**Films that contain yttrium: density of states near the Fermi level, surface energy, work function and mean nearest-neighbour distance**

Calculations with PBEsol in VASP give the density of states near the Fermi level, surface energy, work function and mean nearest-neighbour distance for the 7 films that contain yttrium in the table below.

| crystal | crystal structure | film | DOS within 0.2 eV of the Fermi level (states/eV per atom) | surface energy (J/m²) | work function (eV) | mean nearest-neighbour distance (Å) |
|---|---|---|---|---|---|---|
| LuYMgAl(110) | F-43m | 7.6 Å | 0.7 | 1.186 | 3.842 | 3.069 |
| YRh(110) | CsCl type | 14.4 Å | 0.7 | 1.418 | 3.630 | 2.865 |
| YCu(110) | CsCl type | 4.8 Å | 1.2 | 1.163 | 3.177 | 2.721 |
| YTiGe(100) | P4/nmm | 4.0 Å | 1.8 | 1.648 | 3.236 | 2.684 |
| YOs2(10-10) | P6_3/mmc | 13.6 Å | 1.2 | 2.364 | 3.211 | 2.678 |
| LuYPCl(11-20) | R3m | 3.9 Å | 0.7 | 1.107 | 2.910 | 2.587 |
| YSb(110) | rock salt | 10.8 Å | 0.3 | 1.189 | 4.066 | 3.015 |

Of all the crystals in the table, YSb(110) has the largest work function, 4.066 eV, and LuYPCl(11-20) the smallest, 2.910 eV. In most of the table, the work function grows with the mean nearest-neighbour distance, so that a larger mean nearest-neighbour distance tends to come with a larger work function. LuYMgAl(110) and YSb(110) go against the tendency. Although the mean nearest-neighbour distance of LuYMgAl(110) is larger (3.069 Å versus 3.015 Å), its work function is smaller than that of YSb(110) (3.842 eV versus 4.066 eV).